## Results for films with (100) faces: ionisation energy and electron affinity

We calculate the ionisation energy and electron affinity of 7 films with (100) faces with LDA, using Quantum ESPRESSO, and collect the values in the table below.

| crystal | crystal structure | film | ionisation energy (eV) | electron affinity (eV) |
|---|---|---|---|---|
| Zn3Hg3H2F10(100) | – | 10 Å, H at the surface | 5.913 | 5.7 |
| GaCu2BSe4(100) | I-4 | 5.3 Å | 5.565 | 5.0 |
| In5SbAs2P2(100) | I-4m2 | 6.4 Å | 4.890 | 4.9 |
| SnPb4Se5(100) | I4/mmm | 4.3 Å | 4.878 | 3.6 |
| Pb5SeS4(100) | I4/mmm | 4.2 Å | 5.019 | 3.4 |
| ScInN2(100) | C2/m | 6.8 Å | 4.366 | 2.9 |
| BaZrGe2(100) | Pmn2_1 | 3.9 Å | 2.979 | 2.8 |

In most cases, a crystal with a larger electron affinity also has a higher ionisation energy. The tendency does not hold for In5SbAs2P2(100) and Pb5SeS4(100). With 4.9 eV against 3.4 eV, In5SbAs2P2(100) has the larger electron affinity, yet its ionisation energy is lower: 4.890 eV against 5.019 eV. Zn3Hg3H2F10(100) has the highest ionisation energy in the table, 5.913 eV, and BaZrGe2(100) has the lowest, 2.979 eV.